This table covers 8 films that contain aluminium. Listed are electron affinity and minimum direct gap, calculated at the PBE level with SIESTA 5.4.2. All structures had been relaxed with LDA before these calculations.

\begin{tabular}{lrrrr}
\hline
crystal & crystal structure & film & electron affinity (eV) & minimum direct gap (eV) \\
\hline
AlGa4As3P2(11-20) & R3m & 5.9 Å & 4.8 & 0.45 \\
Ga3AlAs4(010) & Cm & 5.9 Å & 4.4 & 0.93 \\
Al3BAs4(11-20) & R3m & 9.6 Å & 4.3 & 0.66 \\
GaAlSb2(11-20) & R3m & 8.6 Å & 3.9 & 1.11 \\
Sc2AlIn3N6(010) & C2/m & 14.3 Å & 3.1 & 0.73 \\
ScAlO3(11-20) & R3c & 7.5 Å & 2.6 & 3.82 \\
ScZnAlO4(11-20) & R3m & 8.0 Å & 2.3 & 3.46 \\
ScAlN2(11-20) & P-6m2 & 3.5 Å & 2.1 & 1.40 \\
\hline
\end{tabular}

Values of minimum direct gap range from 0.45 eV for AlGa4As3P2(11-20) to 3.82 eV for ScAlO3(11-20). Electron affinity and minimum direct gap tend to move in opposite directions: where electron affinity is larger, minimum direct gap is usually smaller.

ScAlO3(11-20) and ScAlN2(11-20) do not fit this pattern. Electron affinity is larger for ScAlO3(11-20) (2.6 eV against 2.1 eV), while its minimum direct gap is larger (3.82 eV against 1.40 eV). Mean minimum direct gap is 2.35 eV for the 4 crystals that contain scandium and 0.79 eV for the rest.